## Computed values of density, volume per atom and formation energy for crystals of space group P3m1

Listed below are 17 crystals of space group P3m1 with their density, volume per atom and formation energy. The values were calculated in the unnamed code at the rVV10 level. The mean atomic mass was obtained from the formula of each crystal, not from the calculations.

```json
[
  {"crystal": "Mo3GeSnC3", "density (g/cm³)": 6.3, "volume per atom (Å³)": 16.94, "mean atomic mass (u)": 64, "formation energy (eV/atom)": 0.346},
  {"crystal": "AlBSbN", "density (g/cm³)": 4.5, "volume per atom (Å³)": 16.04, "mean atomic mass (u)": 43, "formation energy (eV/atom)": 0.210},
  {"crystal": "PtSiSnC", "density (g/cm³)": 8.8, "volume per atom (Å³)": 16.73, "mean atomic mass (u)": 88, "formation energy (eV/atom)": 0.171},
  {"crystal": "AlBAsN", "density (g/cm³)": 3.8, "volume per atom (Å³)": 14.02, "mean atomic mass (u)": 32, "formation energy (eV/atom)": 0.007},
  {"crystal": "AlBPN", "density (g/cm³)": 2.7, "volume per atom (Å³)": 12.74, "mean atomic mass (u)": 21, "formation energy (eV/atom)": -0.079},
  {"crystal": "Mn2AsBr", "density (g/cm³)": 4.7, "volume per atom (Å³)": 23.51, "mean atomic mass (u)": 66, "formation energy (eV/atom)": -0.098},
  {"crystal": "GeBi2Sb2Te7", "density (g/cm³)": 6.6, "volume per atom (Å³)": 33.94, "mean atomic mass (u)": 136, "formation energy (eV/atom)": -0.163},
  {"crystal": "In8WSe6S", "density (g/cm³)": 5.7, "volume per atom (Å³)": 29.39, "mean atomic mass (u)": 101, "formation energy (eV/atom)": -0.196},
  {"crystal": "In8MoSe6S", "density (g/cm³)": 5.4, "volume per atom (Å³)": 29.38, "mean atomic mass (u)": 95, "formation energy (eV/atom)": -0.256},
  {"crystal": "Ta3WTe6Se2", "density (g/cm³)": 8.6, "volume per atom (Å³)": 26.53, "mean atomic mass (u)": 138, "formation energy (eV/atom)": -0.261},
  {"crystal": "Ga2GeSb2Se7", "density (g/cm³)": 5.5, "volume per atom (Å³)": 25.18, "mean atomic mass (u)": 84, "formation energy (eV/atom)": -0.301},
  {"crystal": "ZrWTe2Se2", "density (g/cm³)": 7.3, "volume per atom (Å³)": 26.21, "mean atomic mass (u)": 115, "formation energy (eV/atom)": -0.513},
  {"crystal": "ScGaGe2Se5", "density (g/cm³)": 5.1, "volume per atom (Å³)": 23.71, "mean atomic mass (u)": 73, "formation energy (eV/atom)": -0.671},
  {"crystal": "VWSeS3", "density (g/cm³)": 6.0, "volume per atom (Å³)": 18.96, "mean atomic mass (u)": 68, "formation energy (eV/atom)": -0.842},
  {"crystal": "Ti3WSe5S3", "density (g/cm³)": 5.3, "volume per atom (Å³)": 21.25, "mean atomic mass (u)": 68, "formation energy (eV/atom)": -0.946},
  {"crystal": "Ti2CrSe2S4", "density (g/cm³)": 4.0, "volume per atom (Å³)": 19.90, "mean atomic mass (u)": 48, "formation energy (eV/atom)": -1.068},
  {"crystal": "MgTiGe2O5", "density (g/cm³)": 3.8, "volume per atom (Å³)": 14.36, "mean atomic mass (u)": 33, "formation energy (eV/atom)": -1.975}
]
```

Where the volume per atom was larger, the mean atomic mass was usually higher too. The tendency did not hold for Mn2AsBr and PtSiSnC. Mn2AsBr had a volume per atom of 23.51 Å³ and a mean atomic mass of 66 u, while PtSiSnC had 16.73 Å³ and 88 u, so the larger volume per atom came with the lower mean atomic mass.